## Density, mean nearest-neighbour distance and density of states near the Fermi level across crystals of space group C2/m

For 9 crystals of space group C2/m we calculated the density, mean nearest-neighbour distance and density of states near the Fermi level with r2SCAN in VASP, and the results are gathered in the table below. The mean atomic mass in the table was not calculated but simply worked out from each formula.

| crystal | density (g/cm³) | mean nearest-neighbour distance (Å) | mean atomic mass (u) | DOS within 0.2 eV of the Fermi level (states/eV per atom) |
|---|---|---|---|---|
| PbBi | 10.2 | 3.170 | 208 | 0.53 |
| BaHgPb | 9.0 | 3.208 | 182 | 0.20 |
| W5Mo | 17.6 | 2.744 | 169 | 0.43 |
| Ni3Sn2Bi2 | 10.2 | 2.640 | 119 | 0.43 |
| HfGa6W | 10.3 | 2.674 | 98 | 0.27 |
| Ge2Sn | 5.5 | 2.521 | 88 | 0.02 |
| Hf2TiWC4 | 11.7 | 2.213 | 80 | 0.29 |
| ZrTi2MoC4 | 6.3 | 2.178 | 41 | 0.33 |
| Ti2VCrC4 | 5.5 | 2.088 | 31 | 0.46 |

Crystals with a higher mean atomic mass mostly have a larger mean nearest-neighbour distance as well, although the trend is not strict. PbBi and BaHgPb break the pattern: PbBi has the higher mean atomic mass of the two (208 u versus 182 u), and still its mean nearest-neighbour distance (3.170 Å) is smaller than that of BaHgPb (3.208 Å). The largest mean nearest-neighbour distance in the table belongs to BaHgPb (3.208 Å), and the smallest to Ti2VCrC4 (2.088 Å).

Calculations of this kind do not tell us whether all of these crystals can actually be made, and some of them exist only on paper.